Calculations with PBE in Elk 10.4.9 gave the band gap and effective electron mass shown here. The table contains 6 crystals of three elements.

| crystal | structure | band gap (eV) | electron mass (mₑ) |
|---|---|---|---|
| SrHfO3 | cubic perovskite | 3.777 | 0.5 |
| SrZrO3 | cubic perovskite | 3.311 | 0.5 |
| HfSn3C4 | P-43m | 1.816 | 0.6 |
| CaSnO3 | cubic perovskite | 1.340 | 0.2 |
| Al2SbAs | P-4m2 | 0.680 | 0.1 |
| KNaO | half-Heusler | 1.700 | 0.4 |

In most cases, the crystal with the larger effective electron mass also has the larger band gap. Some pairs break this pattern. Against the trend, the band gap of HfSn3C4 is smaller than that of SrHfO3, at 1.816 eV against 3.777 eV. This holds although the effective electron mass of HfSn3C4 is larger, at 0.6 mₑ against 0.5 mₑ. The band gap ranges from 0.680 eV for Al2SbAs to 3.777 eV for SrHfO3.